The table below lists the mean nearest-neighbour distance and effective electron mass of 16 crystals that contain sulfur, calculated with rVV10 in the unnamed plane-wave code.

```
crystal        structure  mean nearest-neighbour distance (Å)  electron mass (mₑ)
H2C10SO2F4           P-1                               1.3241                1.03
Cu2SO4              Fddd                               1.6229                0.80
Pb3SO6              Cmcm                               1.9079                0.75
Si2TeS3               Cm                               2.2252                0.76
Ge2Sn2TeS5          P2_1                               2.3887                0.90
SbAsS3              C2/m                               2.4265                0.27
Mo2SeS3             P3m1                               2.4730                0.68
ThS3              P2_1/m                               2.5014                0.65
Mo4Te3S5              Cm                               2.5121                0.74
Ga4Te3S               Cm                               2.5436                0.31
ScGeSb3S7           P3m1                               2.6816                0.26
ScGeSnSbSe2S3       P3m1                               2.7443                0.62
InBiTeS2              Pm                               2.7657                0.24
SnPbSeS           Pmn2_1                               2.8602                0.28
Bi4Te2SeS3            Pm                               2.9005                0.14
PbS            rock salt                               3.0151                0.15
```

In most cases, the crystals with the larger effective electron mass showed the smaller mean nearest-neighbour distance. The trend did not hold for Mo4Te3S5 compared with SbAsS3. Although Mo4Te3S5 had the larger effective electron mass (0.74 mₑ versus 0.27 mₑ), its mean nearest-neighbour distance (2.5121 Å) was larger than that of SbAsS3 (2.4265 Å). The mean nearest-neighbour distance ranged from 1.3241 Å for H2C10SO2F4 to 3.0151 Å for PbS.